Summary of band gap and density for crystals that contain oxygen

This memo covers 10 crystals that contain oxygen. Their band gap and density were calculated with VASP using r2SCAN, and the results are tabulated below.

| crystal | structure | band gap (eV) | density (g/cm³) |
|---|---|---|---|
| HfSiO4 | R-3m | 2.2 | 8.113 |
| Sr2HfPbO6 | C2/m | 2.8 | 7.700 |
| ScNbO4 | Cmc2_1 | 3.5 | 4.402 |
| Ca3Mn2O8 | R-3m | 1.5 | 3.677 |
| TaVO4 | I-4m2 | 0.0 | 6.714 |
| ZrHfGe2O6 | Amm2 | 2.8 | 6.079 |
| La2Hf2O7 | Fd-3m | 4.8 | 7.999 |
| InCuSn2O6 | Amm2 | 0.0 | 6.336 |
| Nb2O5 | I4/mmm | 1.4 | 3.350 |
| HfWO4 | P4/mmm | 0.0 | 11.490 |

No clear trend links band gap with density across these crystals.

It should be borne in mind that some of these crystals exist only on paper, and the calculations do not establish whether all of them can be made.